Table of surface energy and mean nearest-neighbour distance for films that contain aluminium

For 16 films that contain aluminium, the table gives the surface energy and mean nearest-neighbour distance as calculated with PET-OMAD-S in UPET 0.3.1.

| crystal | crystal structure | film | surface energy (J/m²) | mean nearest-neighbour distance (Å) |
|---|---|---|---|---|
| Al2PN(10-10) | R-3m | 5.5 Å | 0.8 | 1.967 |
| AlCu(11-20) | WC type | 8.3 Å | 1.3 | 2.467 |
| AlInS3(10-10) | P6_3/mmc | 13.5 Å | 0.4 | 2.394 |
| YAlInN3(11-20) | P3m1 | 8.1 Å | 1.8 | 2.056 |
| BaAl4(100) | I4/mmm | 4.6 Å | 0.8 | 2.801 |
| LiAlS2(11-20) | R3m | 3.8 Å | 0.1 | 2.318 |
| AlIn4P5(100) | Imm2 | 8.3 Å | 0.7 | 2.455 |
| SrAl2InSb(11-20) | P3m1 | 6.8 Å | 0.5 | 2.873 |
| InAlN2(110) | I-42d | 6.6 Å | 1.8 | 1.902 |
| AlIn2Sb2As(010) | Imm2 | 6.6 Å | 0.5 | 2.651 |
| TiAl(11-20) | WC type | 10.1 Å | 1.7 | 2.713 |
| Sc3Al2N5(100) | C2/m | 4.4 Å | 3.2 | 1.956 |
| AlSb(110) | zinc blende | 8.8 Å | 0.6 | 2.654 |
| SrZrAl2Ge2(010) | Imm2 | 8.5 Å | 0.8 | 2.637 |
| Al2GaAs2P(010) | Imm2 | 18.0 Å | 0.8 | 2.391 |
| TiNbAl6(010) | C2/m | 9.6 Å | 2.0 | 2.680 |

No crystal in the table exceeds the mean nearest-neighbour distance of SrAl2InSb(11-20) (2.873 Å), and none falls below that of InAlN2(110) (1.902 Å). The values of mean nearest-neighbour distance and surface energy in the table appear unrelated.